The table lists the calculated electron affinity, minimum direct gap and ionisation energy of 16 films that contain hydrogen. All values were obtained with HSE06 in VASP. All calculations were performed on structures previously relaxed with PBEsol.

\begin{tabular}{lrrrrr}
\hline
crystal & crystal structure & film & electron affinity (eV) & minimum direct gap (eV) & ionisation energy (eV) \\
\hline
NaBH4(001) & P4\_2/nmc & 5.8 Å & 0.82 & 6.90 & 7.7 \\
LiAlH4(110) & P-43m & 8.5 Å & 2.59 & 5.35 & 7.5 \\
Mg3HF5(110) & – & 10 Å, H at the surface & 1.74 & 6.17 & 6.6 \\
Sr2Ca2H7Br(010) & – & 14 Å, Br at the surface & 2.24 & 4.37 & 6.5 \\
Sr3H2F4(111) & – & 10 Å, H at the surface & 1.05 & 6.00 & 6.4 \\
Cs2PtH2Br4(110) & – & 8 Å, H at the surface & 2.61 & 3.70 & 6.3 \\
Sr2Ca2H7Cl(010) & – & 14 Å, Cl at the surface & 1.88 & 4.38 & 6.1 \\
Rb2CaH3Cl(001) & – & 15 Å, Cl at the surface & 1.13 & 5.04 & 5.9 \\
CaH2(010) & Pnma & 3.5 Å & 1.26 & 4.70 & 5.8 \\
CaHF(110) & half-Heusler & 11.5 Å & 0.89 & 5.15 & 5.7 \\
YbH2(110) & Pnma & 8.9 Å & 1.52 & 3.96 & 5.5 \\
CuH(11-20) & wurtzite & 8.5 Å & 3.48 & 2.00 & 5.2 \\
LiH(110) & rock salt & 14.1 Å & 1.01 & 4.02 & 5.0 \\
Sr2Ca2H7F(010) & – & 14 Å, F at the surface & 0.97 & 3.46 & 4.4 \\
Ba2PtH6(110) & Cmce & 5.4 Å & 1.36 & 2.94 & 4.3 \\
KH(110) & rock salt & 15.9 Å & 0.85 & 3.86 & 4.1 \\
\hline
\end{tabular}

Where the minimum direct gap is larger, the ionisation energy is mostly higher too. An exception to this trend is CaHF(110): its minimum direct gap is larger than that of Sr2Ca2H7Br(010) (5.15 eV vs 4.37 eV), yet its ionisation energy is lower (5.7 eV vs 6.5 eV). The largest minimum direct gap in the table is found for NaBH4(001), at 6.90 eV, and the smallest for CuH(11-20), at 2.00 eV.